# On the density of states at the Fermi level and work function of films with (001) faces

Using VASP with PBE, we computed density of states at the Fermi level and work function for 6 films with (001) faces. The values follow. All crystal structures had been relaxed with PBEsol before these calculations.

```
crystal,crystal structure,film,DOS at the Fermi level (states/eV per atom),work function (eV)
Ni(001),fcc,8.7 Å,1.7,4.9
TiCu(001),P4/nmm,11.7 Å,1.3,4.2
BeInN(001),Cmce,10.1 Å,0.1,4.3
BaSi(001),Cmcm,4.1 Å,1.0,2.2
CoPdSi2(001),P2_1,13.8 Å,0.4,4.8
CoB(001),Pnma,5.8 Å,0.9,5.1
```

The density of states at the Fermi level spans from 0.1 states/eV per atom for BeInN(001) to 1.7 states/eV per atom for Ni(001). No clear link between the density of states at the Fermi level and the work function appears here.